For 9 crystals of space group Cm that contain nitrogen, the density and volume per atom given below were computed with VASP 6.6.1 at the PBE level. The mean atomic mass requires no calculation and is obtained from the chemical formula.

```
crystal       mean atomic mass (u)  density (g/cm³)  volume per atom (Å³)
NaLi2C3N3O3                  13.58            1.789                  12.6
Al2Ga3InAs5N                 63.88            4.777                  22.2
Ga5AsPN3                     49.65            5.372                  15.3
ZrNb2CrN4                    48.13            7.405                  10.8
Zr4HfTiN6                    56.27            8.004                  11.7
ZrNb2MoN4                    53.63            8.054                  11.1
ZrNb2WN4                     64.61            9.695                  11.1
TiTa2CN2                     74.97           10.861                  11.5
Ta5VN3                      110.86           14.109                  13.0
```

With some exceptions, the crystals with a higher mean atomic mass also show a higher density. One departure from the trend concerns Al2Ga3InAs5N and ZrNb2CrN4: the mean atomic mass of Al2Ga3InAs5N is higher (63.88 u versus 48.13 u), yet its density (4.777 g/cm³) is lower than that of ZrNb2CrN4 (7.405 g/cm³).

That Al2Ga3InAs5N is less dense than ZrNb2CrN4 while having heavier atoms is explained entirely by its larger volume per atom, which is 22.2 Å³ for Al2Ga3InAs5N and 10.8 Å³ for ZrNb2CrN4. The density ranges from 1.789 g/cm³ for NaLi2C3N3O3 to 14.109 g/cm³ for Ta5VN3. Descending one group of the periodic table, as in ZrNb2CrN4 7.405 g/cm³, ZrNb2MoN4 8.054 g/cm³, ZrNb2WN4 9.695 g/cm³, the density rises monotonically. The densities given here may be slightly too low, since PBE usually yields volumes a little larger than measured. These results do not show that every crystal considered can be synthesised. Several of the structures are hypothetical.